**Crystals of space group P3m1: calculated product of resistivity and mean free path and c-axis Drude plasma energy**

For this exercise we took 15 crystals of space group P3m1 and calculated their product of resistivity and mean free path and c-axis Drude plasma energy with PBE, using VASP. The results are in the table.

<table>
<tr><th>crystal</th><th>resistivity × mean free path (×10⁻¹⁶ Ω m²)</th><th>c-axis Drude plasma energy (eV)</th></tr>
<tr><td>NiIrRu</td><td>4.9</td><td>5.8</td></tr>
<tr><td>CoNiRu</td><td>5.5</td><td>4.6</td></tr>
<tr><td>MnFe2Co</td><td>5.5</td><td>4.7</td></tr>
<tr><td>NiPtRu2</td><td>6.0</td><td>5.3</td></tr>
<tr><td>FePdPt</td><td>7.7</td><td>4.9</td></tr>
<tr><td>ZrHfTiN3</td><td>8.3</td><td>6.7</td></tr>
<tr><td>GaCu</td><td>8.5</td><td>7.4</td></tr>
<tr><td>VMoC</td><td>9.8</td><td>5.5</td></tr>
<tr><td>InCo2Cu</td><td>10.6</td><td>5.3</td></tr>
<tr><td>ZrHf2C2N</td><td>15.8</td><td>4.3</td></tr>
<tr><td>TiAl2Co</td><td>19.8</td><td>2.5</td></tr>
<tr><td>NbWCN</td><td>21.3</td><td>3.3</td></tr>
<tr><td>HfCrWC3</td><td>24.1</td><td>3.0</td></tr>
<tr><td>Nb2CO</td><td>33.5</td><td>1.6</td></tr>
<tr><td>ZrWC</td><td>44.8</td><td>1.5</td></tr>
</table>

Next we compared the product of resistivity and mean free path with the c-axis Drude plasma energy. Crystals with a larger product of resistivity and mean free path mostly had a lower c-axis Drude plasma energy, though not in every case. The trend breaks for VMoC and CoNiRu. Although the product of resistivity and mean free path of VMoC is larger (9.8 ×10⁻¹⁶ Ω m², compared with 5.5 ×10⁻¹⁶ Ω m² for CoNiRu), the c-axis Drude plasma energy of VMoC is higher (5.5 eV, compared with 4.6 eV).